**Table of band gaps for crystals of space group Fm-3m that contain oxygen**

Here are 6 crystals of space group Fm-3m that contain oxygen. The columns show band gaps. These are calculated values. The method is TASK, and the program is GPAW. These calculations used fixed structures. They had been relaxed earlier with PBEsol. The atomic mass values are not results of the calculations. They follow from the composition in the formula.

```
crystal    mean atomic mass (u)  band gap (eV)
Ba2TiPbO6                  62.6          2.217
Ba2TaBiO6                  76.1          3.538
Mg2HfTiO6                  37.1          3.786
SrTi2PbO6                  48.7          2.771
RbLiTa2O6                  55.0          3.209
ZrTiPb2O6                  64.9          3.269
```

Mg2HfTiO6 has the largest band gap in the table, at 3.786 eV. Ba2TiPbO6 has the smallest, at 2.217 eV. The band gap and the mean atomic mass show no clear relation in this table. A calculated result says nothing about synthesis. Some of these crystals have only been predicted.